Crystals of space group R-3m that contain oxygen compared by band gap, c/a ratio and density

For 8 crystals of space group R-3m that contain oxygen, the band gap, c/a ratio and density shown below come from calculations with PBEsol, run in the unnamed code.

```json
[
  {"crystal": "K2Sn2O3", "band gap (eV)": 0.98, "c/a": 2.34, "density (g/cm³)": 4.09},
  {"crystal": "YOF", "band gap (eV)": 4.95, "c/a": 4.99, "density (g/cm³)": 5.32},
  {"crystal": "CuCrO2", "band gap (eV)": 0.92, "c/a": 5.71, "density (g/cm³)": 5.71},
  {"crystal": "CrPdO2", "band gap (eV)": 0.00, "c/a": 6.14, "density (g/cm³)": 7.04},
  {"crystal": "RhAgO2", "band gap (eV)": 0.42, "c/a": 6.08, "density (g/cm³)": 8.06},
  {"crystal": "CoPdO2", "band gap (eV)": 0.00, "c/a": 6.25, "density (g/cm³)": 8.13},
  {"crystal": "ScTlO2", "band gap (eV)": 0.81, "c/a": 5.95, "density (g/cm³)": 8.18},
  {"crystal": "CoPtO2", "band gap (eV)": 0.00, "c/a": 6.30, "density (g/cm³)": 11.77}
]
```

- CoPtO2 tops the list for c/a ratio with 6.30, while K2Sn2O3 comes last with 2.34.
- By and large, the larger the band gap, the smaller the c/a ratio.
- Not every pair fits. With a band gap of 4.95 eV, YOF is ahead of K2Sn2O3 at 0.98 eV, but its c/a ratio of 4.99 is larger than the 2.34 of K2Sn2O3.